For 10 crystals of 5 elements, formation energy, volume per atom and density of states near the Fermi level were calculated with PBEsol, using VASP. The table gives the results. Mean atomic masses come from the formulas, not from the calculations.

| crystal | formation energy (eV/atom) | mean atomic mass (u) | volume per atom (Å³) | DOS within 0.2 eV of the Fermi level (states/eV per atom) |
|---|---|---|---|---|
| RbHgCO3F (P-6m2) | -1.49 | 52 | 15.2 | 0.3 |
| ZnSn5BiAsP2 (Amm2) | 0.14 | 100 | 25.9 | 0.4 |
| LiLaTiNbO6 (F-43m) | -2.96 | 38 | 12.0 | 0.2 |
| VNi2Pt3SiGe2 (Pm) | -0.41 | 103 | 13.6 | 0.6 |
| SrCaZrMoO6 (Pmmm) | -2.86 | 41 | 13.0 | 0.3 |
| Ni2PdIrSi2Ge2 (Pm) | -0.51 | 77 | 13.8 | 0.3 |
| Ba2Co2S2OF2 (I4/mmm) | -1.93 | 57 | 16.8 | 0.5 |
| CoPdPt2Si2Ge2 (Pm) | -0.58 | 95 | 14.5 | 0.3 |
| Au2HgSnTe2S2 (Fmm2) | -0.06 | 129 | 27.9 | 0.2 |
| BaZrNbPbO6 (Pmm2) | -2.75 | 62 | 14.0 | 0.3 |

Mostly, the formation energy is higher in crystals whose mean atomic mass is higher. Against the trend, BaZrNbPbO6 has a higher mean atomic mass than RbHgCO3F, 62 u against 52 u, and a formation energy that is lower, -2.75 eV/atom against -1.49 eV/atom. Of the crystals listed, 5 contain oxygen. For them the formation energy averages -2.40 eV/atom. The remaining crystals average -0.28 eV/atom.